Table contents: maximum atomic spin moments of 17 crystals that contain tungsten, from PBEsol calculations performed with FLEUR. The calculations used structures relaxed at the PBE level. The mean atomic masses listed are formula-based values, not calculation results.

\begin{tabular}{lrr}
\hline
crystal & max. spin moment of an atom (μB) & mean atomic mass (u) \\
\hline
TaCo6W (P4/mmm) & 0.000 & 89.80 \\
TiCo4W (F-43m) & 0.398 & 77.91 \\
CrWN2 (P-6m2) & 1.098 & 65.96 \\
CoAgW2 (Pmmm) & 0.539 & 133.62 \\
VWO4 (P2\_1/c) & 1.636 & 49.80 \\
Ta4Co2WMo (P4/mmm) & 1.069 & 140.18 \\
RuWCN (Pmm2) & 0.251 & 77.73 \\
CrWSb2 (P-6m2) & 2.811 & 119.84 \\
VWSb2 (P-6m2) & 0.003 & 119.58 \\
CrWN2 (Imm2) & 1.319 & 65.96 \\
Zn12WMo (R-3m) & 0.000 & 76.02 \\
Ta2CoW (Heusler) & 1.035 & 151.17 \\
Ti4CrWN6 (C2/m) & 2.017 & 42.61 \\
TiAl10W (P312) & 0.000 & 41.79 \\
CrWN2 (P-3m1) & 0.000 & 65.96 \\
CrW2N3 (P-6m2) & 1.459 & 76.95 \\
Al6WMo (C2/m) & 0.366 & 55.21 \\
\hline
\end{tabular}

For Zn12WMo and CrW2N3, mean atomic mass agrees closely (76.02 u against 76.95 u), but maximum atomic spin moment does not (0.000 μB against 1.459 μB). No correlation between mean atomic mass and maximum atomic spin moment can be identified from these values.